In this example, 8 crystals that contain cadmium are compared. Their bulk modulus, shear modulus and density were calculated with Stillinger-Weber, using LAMMPS.

| crystal | structure | bulk modulus (GPa) | shear modulus (GPa) | density (g/cm³) |
|---|---|---|---|---|
| Zn2CdHg2Te5 | Cm | 47 | 18 | 6.759 |
| Zn3Cd4HgTe8 | C2 | 46 | 20 | 6.106 |
| ZnCd2Te3 | C2 | 46 | 20 | 5.819 |
| Zn4CdTe4Se | Imm2 | 54 | 23 | 5.669 |
| CdHg2S3 | C222 | 66 | 29 | 6.741 |
| Cd3Hg3SeS5 | Cm | 62 | 31 | 6.406 |
| ZnCd2HgS4 | P1 | 66 | 32 | 5.447 |
| Zn2Cd2SeS3 | Fmm2 | 69 | 35 | 4.788 |

A higher shear modulus mostly goes with a higher bulk modulus in this table, but not in every case. The trend does not hold everywhere. Compared with Zn2CdHg2Te5, Zn3Cd4HgTe8 has a higher shear modulus (20 GPa against 18 GPa), but its bulk modulus is lower (46 GPa against 47 GPa). The 4 crystals that contain sulfur have a mean bulk modulus of 66 GPa. For the others, a mean of 48 GPa is found.